**Table of densities of states near the Fermi level for crystals of space group P4/mmm that contain carbon**

The densities of states near the Fermi level listed here for 6 crystals of space group P4/mmm that contain carbon are calculated values (rSCAN, GPAW). All crystal structures had been relaxed with PBEsol before these calculations. The mean atomic mass is not a calculated result but follows from the formula.

```
crystal	DOS within 0.2 eV of the Fermi level (states/eV per atom)	mean atomic mass (u)
TaNbC2	0.314	74.47
HfTaC2	0.248	95.87
MgScHC	0.123	20.57
MgGaHC	0.112	26.76
MgInHC	0.105	38.04
MgAlHC	0.071	16.08
```

- The highest density of states near the Fermi level belongs to TaNbC2, at 0.314 states/eV per atom, and the lowest density of states near the Fermi level to MgAlHC, at 0.071 states/eV per atom.
- Sorting by density of states near the Fermi level roughly sorts by mean atomic mass as well, with higher mean atomic masses mostly among crystals of higher density of states near the Fermi level.
- An exception: MgScHC has a higher density of states near the Fermi level than MgInHC (0.123 states/eV per atom against 0.105 states/eV per atom), yet its mean atomic mass is lower (20.57 u against 38.04 u).
- In the series MgAlHC 0.071 states/eV per atom, MgGaHC 0.112 states/eV per atom, MgInHC 0.105 states/eV per atom, where one element moves down its group, the density of states near the Fermi level does not change in one direction only.